### The effective hole mass and band gap of crystals of space group P31m

The table lists the effective hole mass and band gap of 12 crystals of space group P31m, calculated with PBE+D3(BJ) in VASP. The mean atomic mass is simply worked out from the formula, not obtained from the calculations.

| crystal | hole mass (mₑ) | mean atomic mass (u) | band gap (eV) |
|---|---|---|---|
| Ga6In6Te2Se9S | 0.139 | 88 | 0.356 |
| Mg3Zn2CdSe3S3 | 0.362 | 54 | 1.845 |
| Al5GaTl6Se9S3 | 0.599 | 93 | 0.479 |
| Al2Ga9InSe3S9 | 0.403 | 55 | 1.432 |
| Al2GaIn3As3P3 | 0.161 | 65 | 0.510 |
| Ga3In9TeSe9S2 | 0.142 | 89 | 0.360 |
| AlGa2In9Se12 | 0.156 | 89 | 0.459 |
| La3Sc2GaTe9 | 0.702 | 115 | 0.588 |
| Al2GaIn9Se12 | 0.183 | 88 | 0.578 |
| Al2Ga9InSe12 | 0.257 | 73 | 0.978 |
| Ga6In6TeSe9S2 | 0.186 | 84 | 0.537 |
| AlGa9In2Se12 | 0.232 | 76 | 0.820 |

Of the crystals in the table, Mg3Zn2CdSe3S3 has the largest band gap (1.845 eV) and Ga6In6Te2Se9S has the smallest band gap (0.356 eV). There is a general trend in the table. When the effective hole mass is larger, the band gap is in most cases larger as well. Compare Al5GaTl6Se9S3 with AlGa9In2Se12: the effective hole mass is larger for Al5GaTl6Se9S3 (0.599 mₑ) than for AlGa9In2Se12 (0.232 mₑ), while the band gap of Al5GaTl6Se9S3 (0.479 eV) is smaller than that of AlGa9In2Se12 (0.820 eV). This is an exception to the tendency. The comparison of La3Sc2GaTe9 with Mg3Zn2CdSe3S3 shows the same kind of departure. Although La3Sc2GaTe9 has a larger effective hole mass than Mg3Zn2CdSe3S3 (0.702 mₑ versus 0.362 mₑ), its band gap is smaller, 0.588 eV as opposed to 1.845 eV. The 4 crystals that contain tellurium have a mean band gap of 0.460 eV. For the others, the mean is 0.888 eV.